### Calculated values of formation energy, lattice parameter a and elastic constant C44 for crystals of space group P-3m1 that contain phosphorus

All values in the table below are results of calculations with PET-MAD-S 1.6 in UPET 0.3.1. They give the formation energy, lattice parameter a and elastic constant C44 of 10 crystals of space group P-3m1 that contain phosphorus.

```
crystal	formation energy (eV/atom)	a (Å)	C44 (GPa)
LiLaCu2P2	-0.9072	4.0429	39.0
ScTaP2	-1.1758	3.6551	108.8
AlIn2SbP2	-0.1399	3.8093	29.2
CaCd2P2	-0.7251	4.2920	30.9
Li2LaYCu4P4	-0.9092	4.0066	43.9
Ag3Bi2PSe6	-0.1733	4.0313	20.5
BaSrMg4P4	-1.1517	4.3311	46.7
SrCaCu2P2	-0.9838	4.0516	43.6
CaPb2P2	-0.6210	4.1065	6.6
P3Se2S	0.4401	3.7306	28.4
```

A higher formation energy goes, as a rule, with a lower elastic constant C44. A counterexample is provided by AlIn2SbP2 and CaPb2P2. The formation energy is -0.1399 eV/atom for AlIn2SbP2 and -0.6210 eV/atom for CaPb2P2, so that of AlIn2SbP2 is higher. The elastic constant C44 is 29.2 GPa for AlIn2SbP2 and 6.6 GPa for CaPb2P2, so that of AlIn2SbP2 is higher. The formation energy ranges from -1.1758 eV/atom for ScTaP2 to 0.4401 eV/atom for P3Se2S.